### Calculated work function, mean nearest-neighbour distance and surface energy across films that contain aluminium

For 8 films that contain aluminium, the table reports work function, mean nearest-neighbour distance and surface energy. All entries come from PBEsol calculations run in the unnamed code.

```
crystal         crystal structure    film  work function (eV)  mean nearest-neighbour distance (Å)  surface energy (J/m²)
Sc2AlSi2(100)              P4/mbm  19.6 Å                3.58                                 2.54                    1.7
Al4Ni5Cu(110)              P4/mmm   4.1 Å                4.79                                 2.42                    1.9
ZrAl3(100)                 I4/mmm   6.0 Å                4.35                                 2.82                    1.9
BaAl4(100)                 I4/mmm  11.3 Å                3.53                                 2.83                    0.9
Al5FeCu4(010)                C2/m   4.0 Å                4.60                                 2.45                    1.6
Al4GaCo5(110)              P4/mmm   6.0 Å                4.93                                 2.41                    2.3
AlAgO2(10-10)                R-3m   5.0 Å                5.00                                 1.84                    1.6
Al5Cu3Ru2(110)               C2/m   7.9 Å                4.55                                 2.47                    1.9
```

Across the table, mean nearest-neighbour distance mostly falls as work function increases, so a larger work function tends to mean a smaller mean nearest-neighbour distance. Consider ZrAl3(100) and Sc2AlSi2(100). Although the work function of ZrAl3(100) is larger (4.35 eV against 3.58 eV), its mean nearest-neighbour distance is larger: 2.82 Å against 2.54 Å.